Elastic constant C12, density and mean nearest-neighbour distance of crystals that contain zirconium

Each row is one of 10 crystals that contain zirconium. The columns give the elastic constant C12, density and mean nearest-neighbour distance. These are calculated values, obtained with LDA in SIESTA 5.4.2.

| crystal | structure | C12 (GPa) | density (g/cm³) | mean nearest-neighbour distance (Å) |
|---|---|---|---|---|
| ZrS2 | fluorite | 75 | 4.4 | 2.6630 |
| ZrSe2 | fluorite | 62 | 6.1 | 2.8082 |
| ZrTeSe | P3m1 | 20 | 6.3 | 2.7362 |
| ZrTiN2 | P4/mmm | 226 | 6.6 | 2.1908 |
| ZrCoP | half-Heusler | 122 | 6.8 | 2.4291 |
| Ba2ZrSnO6 | P4/mmm | 86 | 6.8 | 2.2278 |
| Zr3CN | R3c | 158 | 6.9 | 2.2506 |
| Zr3HfN4 | Pm-3m | 113 | 9.1 | 2.2611 |
| ZrTaC2 | P4/mmm | 213 | 10.7 | 2.2547 |
| ZrHfN2 | P4/mmm | 251 | 10.8 | 2.2503 |

Sorting by elastic constant C12 roughly reverses the order by mean nearest-neighbour distance. Crystals with a higher elastic constant C12 mostly have a smaller mean nearest-neighbour distance. The trend does not hold for ZrTaC2 and Ba2ZrSnO6. Elastic constant C12: 213 GPa for ZrTaC2, 86 GPa for Ba2ZrSnO6. Mean nearest-neighbour distance: 2.2547 Å for ZrTaC2, 2.2278 Å for Ba2ZrSnO6. So ZrTaC2 has the higher elastic constant C12, but its mean nearest-neighbour distance is larger. The highest elastic constant C12 belongs to ZrHfN2 (251 GPa). The lowest elastic constant C12 belongs to ZrTeSe (20 GPa).